Crystals of space group P2/m: mean nearest-neighbour distance, formation energy and density

We run r2SCAN calculations in VASP on 9 crystals of space group P2/m and collect their mean nearest-neighbour distance, formation energy and density in the table below. We work out the mean atomic mass from the formula, so it isn't a result of the calculations.

| crystal | mean atomic mass (u) | mean nearest-neighbour distance (Å) | formation energy (eV/atom) | density (g/cm³) |
|---|---|---|---|---|
| Zr6CN5 | 52.45 | 2.29 | −1.864 | 7.11 |
| HfTiTaNbN4 | 69.53 | 2.19 | −1.547 | 10.84 |
| Sc3AlIn2N6 | 39.63 | 2.21 | −1.235 | 5.79 |
| HfMo3N4 | 65.30 | 2.19 | −0.807 | 10.40 |
| Ti2NbMoC4 | 41.58 | 2.18 | −0.738 | 6.60 |
| Ta2WMoCN | 111.28 | 2.14 | −0.483 | 14.22 |
| Sn2Pb2P2BrCl | 103.64 | 2.92 | −0.427 | 6.20 |
| GeSnSb4Te8 | 121.37 | 2.95 | −0.003 | 6.56 |
| CuAu3Sb4 | 142.69 | 2.75 | 0.010 | 10.47 |

Mean atomic mass and formation energy tend to move together here: a higher mean atomic mass usually comes with a higher formation energy. HfTiTaNbN4 breaks this: its mean atomic mass is 69.53 u against 41.58 u for Ti2NbMoC4, so it has the higher mean atomic mass, yet its formation energy of −1.547 eV/atom is lower than the −0.738 eV/atom of Ti2NbMoC4. We get a mean formation energy of −1.187 eV/atom for the 5 crystals that contain nitrogen and −0.289 eV/atom for all the others.